**Calculated volume per atom and density for crystals that contain tellurium**

Below you find the volume per atom and density of 11 crystals that contain tellurium. None of these values were measured. They were calculated with PBE in the unnamed code. The column with the mean atomic mass needs no calculation. You can get it from the formula alone. PBE usually gives volumes slightly larger than measured ones. So its densities are slightly too low.

| crystal | volume per atom (Å³) | density (g/cm³) | mean atomic mass (u) |
|---|---|---|---|
| Te3O2 (P6/mmm) | 23.7 | 5.80 | 83.0 |
| Zr2Pd2Te3 (P-3m1) | 23.6 | 7.83 | 111.2 |
| Mg5NiTe6 (P-3m1) | 25.5 | 5.13 | 78.8 |
| MgTe4 (R-3m) | 33.6 | 5.29 | 106.9 |
| Sn3Te (Im-3m) | 30.6 | 6.56 | 120.9 |
| Zn2CdTe3 (I4/mmm) | 28.1 | 6.17 | 104.3 |
| RbNbTe2 (P-6m2) | 29.9 | 6.02 | 108.4 |
| MoTe2 (P4/mmm) | 29.1 | 6.67 | 117.0 |
| In2TeBr4 (R-3m) | 39.0 | 4.12 | 96.7 |
| BiTe3 (Cmcm) | 34.1 | 7.20 | 147.9 |
| HfSnTeS3 (P-6m2) | 36.6 | 3.94 | 86.8 |

Let us start with the density. Zr2Pd2Te3 has the highest density in the table, at 7.83 g/cm³. HfSnTeS3 has the lowest, at 3.94 g/cm³. There is a tendency in the table. Crystals with a higher density generally show a higher mean atomic mass. It holds for most crystals, but not necessarily for all. Take Te3O2 and In2TeBr4 as a counterexample. Their density values are 5.80 g/cm³ and 4.12 g/cm³. Their mean atomic mass values are 83.0 u and 96.7 u. So Te3O2 has the higher density, but its mean atomic mass is lower. The atoms of In2TeBr4 are heavier than those of Te3O2. Even so, In2TeBr4 is the less dense crystal. The reason is the room its atoms take up. The volume per atom is 39.0 Å³ for In2TeBr4 and 23.7 Å³ for Te3O2. Density is mean atomic mass divided by volume per atom, so the larger volume decides it.